**Films that contain cobalt, density of states near the Fermi level and net spin moment per atom**

For each of 8 films that contain cobalt, the table gives density of states near the Fermi level and net spin moment per atom. These are LDA results obtained with VASP 6.6.1. The calculations use structures relaxed earlier with PBEsol.

| crystal | crystal structure | film | DOS within 0.2 eV of the Fermi level (states/eV per atom) | net moment per atom (μB) |
|---|---|---|---|---|
| CaCo2As2(101) | I4/mmm | 7.4 Å | 0.6 | 0.000 |
| MnCdCoSi(110) | P4mm | 7.8 Å | 0.8 | 0.728 |
| CoCuAg2(110) | P4mm | 7.7 Å | 0.9 | 0.387 |
| CoCu(11-20) | R-3m | 8.6 Å | 1.1 | 0.779 |
| Co2B(101) | I4/mcm | 6.4 Å | 1.3 | 0.626 |
| CoPt(11-20) | WC type | 9.4 Å | 1.4 | 1.100 |
| TiCo3(111) | – | 8 Å, Co at the surface | 1.4 | 0.623 |
| Co2Rh(001) | Immm | 15.4 Å | 1.7 | 1.183 |

Of the crystals listed, Co2Rh(001) has the largest net spin moment per atom and CaCo2As2(101) the smallest. As a tendency, density of states near the Fermi level is higher in crystals whose net spin moment per atom is larger. The tendency does not hold for CoCu(11-20) and TiCo3(111). Although the net spin moment per atom of CoCu(11-20) (0.779 μB) is larger than that of TiCo3(111) (0.623 μB), its density of states near the Fermi level (1.1 states/eV per atom) is lower than that of TiCo3(111) (1.4 states/eV per atom).